For 10 crystals of space group P6_3/mmc, the volume per atom, maximum zone-centre phonon frequency without LO shift, density and minimum optical phonon frequency were calculated with MACE-MPA-0 using MACE, and the results are given below.

| crystal | volume per atom (Å³) | max. phonon at Γ, no LO shift (cm⁻¹) | density (g/cm³) | min. optical phonon at Γ (cm⁻¹) |
|---|---|---|---|---|
| KPbAs | 35.84 | 111.1 | 4.96 | -51.1 |
| BaZrS3 | 26.55 | 348.1 | 4.06 | -68.8 |
| ScZnTl | 20.72 | 204.9 | 8.41 | -65.8 |
| LiIn2Cu3 | 18.74 | 264.1 | 6.31 | 31.8 |
| Rh | 14.11 | 225.8 | 12.11 | 94.0 |
| Hf4AlN3 | 13.64 | 477.2 | 11.91 | 36.2 |
| Cr2AlB | 11.52 | 615.5 | 5.11 | 100.9 |
| LuTaN2 | 11.49 | 674.8 | 13.87 | 93.2 |
| ScAlO3 | 11.31 | 714.5 | 3.52 | -95.5 |
| Ta4Al3C6 | 11.24 | 874.1 | 9.97 | 29.4 |

In general, a larger volume per atom goes with a lower maximum zone-centre phonon frequency without LO shift in this table, although the relation does not hold for every pair. An exception to this tendency is BaZrS3: its volume per atom is larger than that of Rh (26.55 Å³ against 14.11 Å³), yet its maximum zone-centre phonon frequency without LO shift is higher (348.1 cm⁻¹ against 225.8 cm⁻¹).

Among the listed crystals, the maximum zone-centre phonon frequency without LO shift of Ta4Al3C6 is highest and that of KPbAs is lowest, with 874.1 cm⁻¹ and 111.1 cm⁻¹ respectively. The 4 crystals that contain aluminium have a mean maximum zone-centre phonon frequency without LO shift of 670.3 cm⁻¹, the remaining ones a mean of 304.8 cm⁻¹. It should be understood that a negative frequency in the table represents an imaginary one. Such a mode shows that the structure, as given, is not stable.